# Calculated elastic constant C11 and shear modulus of crystals that contain tin

The elastic constant C11 and shear modulus reported here for 14 crystals that contain tin are calculated values. I obtained them with r2SCAN, as implemented in the unnamed code, and list them in the table. I obtained the mean atomic mass from the chemical formula alone, not from the calculations.

| crystal | structure | C11 (GPa) | mean atomic mass (u) | shear modulus (GPa) |
|---|---|---|---|---|
| Li8SnO6 | P6_3cm | 133 | 18.0 | 46.4 |
| Si4SnC5 | I-4m2 | 469 | 29.1 | 167.5 |
| Zr2GeSnO8 | I-42m | 398 | 41.8 | 75.0 |
| Si4GeSn | P3m1 | 158 | 50.6 | 55.3 |
| GeSn5N8 | I-4 | 131 | 55.6 | 51.7 |
| Mg2Sn | antifluorite | 88 | 55.8 | 36.0 |
| CaSn3S4 | Pm-3m | 141 | 65.6 | 32.6 |
| CoSn | P6/mmm | 253 | 88.8 | 81.5 |
| SiSn4 | R-3m | 88 | 100.6 | 28.3 |
| Zr5Sn3 | P6_3/mcm | 203 | 101.5 | 59.9 |
| MoSn2 | P6_222 | 235 | 111.1 | 80.7 |
| RuSn2 | I4/mcm | 233 | 112.8 | 68.5 |
| InSn | NiAs type | 56 | 116.8 | 10.8 |
| LuAuSn | half-Heusler | 148 | 163.5 | 48.4 |

Of the crystals in the table, Si4SnC5 has the highest shear modulus, 167.5 GPa, and InSn has the lowest, 10.8 GPa. I observe a general tendency for the shear modulus to be higher in crystals whose elastic constant C11 is higher, with some exceptions. The trend breaks down for CaSn3S4 relative to GeSn5N8. Its elastic constant C11 is higher, at 141 GPa against 131 GPa, but its shear modulus is lower, at 32.6 GPa against 51.7 GPa.